# Calculated mean nearest-neighbour distance, elastic constant C33, Debye temperature and elastic constant C44 of crystals that contain fluorine

This table gives mean nearest-neighbour distance, elastic constant C33, Debye temperature and elastic constant C44 for 10 crystals that contain fluorine. The values are not measured. They were calculated with PET-OMAD-S, using UPET 0.3.1.

| crystal | structure | mean nearest-neighbour distance (Å) | C33 (GPa) | elastic Debye temperature (K) | C44 (GPa) |
|---|---|---|---|---|---|
| KAuF4 | I4/mcm | 2.06 | 39.73 | 179.8 | 11.53 |
| SrIF | P4/nmm | 2.78 | 20.12 | 188.8 | 10.83 |
| PbClF | P4/nmm | 2.70 | 66.34 | 202.3 | 18.93 |
| KBrF4 | I4/mcm | 2.06 | 36.03 | 226.5 | 9.53 |
| BaZnAsF | P4/nmm | 2.59 | 68.13 | 264.6 | 33.42 |
| BaTiF6 | R-3m | 1.98 | 110.20 | 321.6 | 16.78 |
| NaHF2 | I4/mcm | 1.47 | 60.34 | 418.8 | 10.39 |
| ZrSF2 | P4/mmm | 2.17 | 317.23 | 433.1 | 20.93 |
| Li2NbF6 | P-31m | 1.99 | 98.45 | 434.1 | 41.34 |
| GaF3 | R-3c | 1.90 | 125.04 | 449.3 | 62.48 |

The highest Debye temperature in the table belongs to GaF3 (449.3 K), and the lowest to KAuF4 (179.8 K). The elastic constant C33 and the Debye temperature tend to rise together: a higher elastic constant C33 usually goes with a higher Debye temperature. BaZnAsF and NaHF2 do not follow this tendency. BaZnAsF has the higher elastic constant C33 (68.13 GPa against 60.34 GPa), but its Debye temperature is lower (264.6 K against 418.8 K).